All 12 crystals that contain molybdenum in the table were calculated in the unnamed plane-wave code with rVV10, and the formation energy, volume per atom and density given are the resulting values.

```
crystal     structure  formation energy (eV/atom)  volume per atom (Å³)  density (g/cm³)
TiTaMo2O8        Pmm2                       -2.23                11.854             6.41
CrMo3O12           Pm                       -1.98                12.669             4.36
Mo4TeS7            Cm                       -0.85                19.577             5.20
Ti3MoSe8        P-6m2                       -0.85                22.395             5.38
CrMo3Se4S4       P3m1                       -0.71                19.468             5.57
WMoSe4           Pmma                       -0.53                21.369             7.71
ReMo3Te4S4       P3m1                       -0.39                21.980             7.01
PtMo3Se8         Pmm2                       -0.37                21.786             7.08
TiTaMo2Te8       Pmm2                       -0.26                27.275             7.31
TiWMo2Te8        Pmm2                       -0.19                26.887             7.43
TiPtMo2Te8       Pmm2                       -0.18                27.012             7.46
ReMo3Te8         Pmm2                       -0.07                26.511             7.80
```

A higher formation energy tends to go with a higher density, although not in every case. This does not hold for TiTaMo2Te8 and WMoSe4. The formation energy of TiTaMo2Te8 is higher (-0.26 eV/atom against -0.53 eV/atom), but its density of 7.31 g/cm³ is lower than the 7.71 g/cm³ of WMoSe4. In this set, CrMo3O12 has the lowest density, at 4.36 g/cm³, and ReMo3Te8 the highest density, at 7.80 g/cm³.

Bear in mind that such calculations cannot tell us whether each of these crystals can be made, and some exist only on paper.